Calculations with PBE in VASP yield the elastic constant C12, Young's modulus, formation energy and basal-plane product of resistivity and mean free path for 12 crystals that contain tantalum. These values make up the table.

| crystal | C12 (GPa) | Young's modulus (GPa) | formation energy (eV/atom) | basal-plane product of resistivity and mean free path (×10⁻¹⁶ Ω m²) |
|---|---|---|---|---|
| TaW2 (I4/mmm) | 178 | 312 | -0.11 | 9.6 |
| Hf2TaC3 (I4/mmm) | 157 | 492 | -0.91 | 13.6 |
| TaNbC (P3m1) | 150 | 319 | -0.60 | 26.8 |
| TaAlCo2 (P4/mmm) | 148 | 235 | -0.39 | 8.6 |
| TiTaCo2 (P4/mmm) | 146 | 193 | -0.28 | 8.2 |
| TaAs (P-62m) | 128 | 112 | 0.07 | 25.5 |
| TaMoSi2 (R-3m) | 122 | 112 | 0.11 | 8.1 |
| TaNbN (P3m1) | 118 | 311 | -0.83 | 10.6 |
| TaNbSi (P3m1) | 115 | 107 | -0.04 | 12.0 |
| TaInO2 (P-6m2) | 111 | 137 | -1.84 | 11.0 |
| TaSiC2 (P-4m2) | 89 | 169 | 0.18 | 9.6 |
| TaInS2 (P-6m2) | 41 | 69 | -0.87 | 18.1 |

The elastic constant C12 is highest for TaW2 (178 GPa). It is lowest for TaInS2 (41 GPa). As a rule, a higher Young's modulus goes with a higher elastic constant C12, though the rule need not hold for every pair. The tendency does not hold for TaSiC2 and TaAs. Although the Young's modulus is higher for TaSiC2, at 169 GPa compared with 112 GPa, its elastic constant C12 of 89 GPa is lower than the 128 GPa of TaAs. TaW2 and TaNbN have nearly the same Young's modulus, 312 GPa and 311 GPa. Their elastic constants C12 differ clearly, at 178 GPa and 118 GPa.